# Results for crystals that contain cadmium: static permittivity, electronic permittivity and shear modulus

This table holds calculated static permittivity, electronic permittivity and shear modulus for 6 crystals that contain cadmium. The method was r2SCAN, run in the unnamed code. The mean atomic mass comes from the formula alone. No calculation is needed for it.

```
crystal           structure  mean atomic mass (u)  static relative permittivity  electronic relative permittivity  shear modulus (GPa)
MgZnCdTe3              P3m1                    97                          9.55                              6.66                 16.2
BeCd2Se2S             I-4m2                    71                          9.53                              5.91                 23.2
CdTiO3                  R3c                    42                         36.91                              5.68                 67.4
MgCdSeS                Pmm2                    62                          7.85                              4.86                 17.5
CdCO3                  R-3c                    34                          9.77                              3.13                 36.1
RbCdF3     cubic perovskite                    51                         11.89                              2.30                 26.4
```

The shear modulus ranges from 16.2 GPa for MgZnCdTe3 to 67.4 GPa for CdTiO3. Crystals with a higher mean atomic mass mostly have a lower shear modulus. BeCd2Se2S is an exception. Its mean atomic mass is higher than that of MgCdSeS, 71 u against 62 u. Yet its shear modulus is higher, 23.2 GPa against 17.5 GPa.